Calculated values of maximum gap near the Fermi level, distance to the site's neighbours and change in volume per atom for 13 point defects in crystals that contain aluminium are collected in the table. All calculations used r2SCAN and were run in VASP.

| crystal | crystal structure | defect | max. gap near the Fermi level (eV) | mean distance to neighbours (Å) | change in volume (%) |
|---|---|---|---|---|---|
| AlGaIn2As4 | P3m1 | Zn-doped, cell of 32 atoms | 0.411 | 2.4848 | −0.37 |
| Al5GaAs6 | Cm | 6.67% Pb | 0.644 | 2.7508 | 2.29 |
| Al4Ga2Sb3As3 | Cm | 11.1% Se | 0.870 | 2.5755 | −0.77 |
| AlAs | zinc blende | Se-doped, cell of 32 atoms | 1.679 | 2.5627 | −0.18 |
| Al4In4AsP7 | P2 | S-doped, cell of 32 atoms | 1.683 | 2.5410 | 0.19 |
| Al3As2P | I-4m2 | Ge-doped, cell of 30 atoms | 1.703 | 2.4865 | 0.48 |
| Al2GaAs3 | Imm2 | Be-doped, cell of 30 atoms | 1.734 | 2.2906 | −1.75 |
| Al4AsP3 | Pm | 12.5% Zn | 1.937 | 2.3889 | −0.32 |
| GaAlN2 | Cm | C-doped, cell of 24 atoms | 2.271 | 1.9724 | 1.46 |
| TaAlO4 | I4_1md | Nb-doped, cell of 36 atoms | 2.940 | 1.9862 | −0.04 |
| AlN | rock salt | Ge-doped, cell of 54 atoms | 2.957 | 2.2249 | 4.47 |
| CaTaAlO5 | C2/c | Cd-doped, cell of 32 atoms | 3.689 | 2.1052 | 3.86 |
| Al2O3 | R-3c | Sb-doped, cell of 40 atoms | 3.712 | 2.1935 | 4.28 |

- Crystals with a larger distance to the site's neighbours tend to have a smaller maximum gap near the Fermi level.
- The trend does not hold for Se-doped AlAs relative to Zn-doped AlGaIn2As4. The distance to the site's neighbours is larger for Se-doped AlAs (2.5627 Å) than for Zn-doped AlGaIn2As4 (2.4848 Å), while the maximum gap near the Fermi level is larger for Se-doped AlAs (1.679 eV) than for Zn-doped AlGaIn2As4 (0.411 eV).
- Another counterexample concerns Sb-doped Al2O3 and C-doped GaAlN2. Although Sb-doped Al2O3 has the larger distance to the site's neighbours of the two (2.1935 Å versus 1.9724 Å), its maximum gap near the Fermi level is larger (3.712 eV versus 2.271 eV).
- At the top of the distance to the site's neighbours scale stands Al5GaAs6 with 6.67% Pb with 2.7508 Å, at the bottom C-doped GaAlN2 with 1.9724 Å.
- A mean distance to the site's neighbours of 2.5101 Å is found for the 8 crystals that contain arsenic, compared with 2.0964 Å for all others.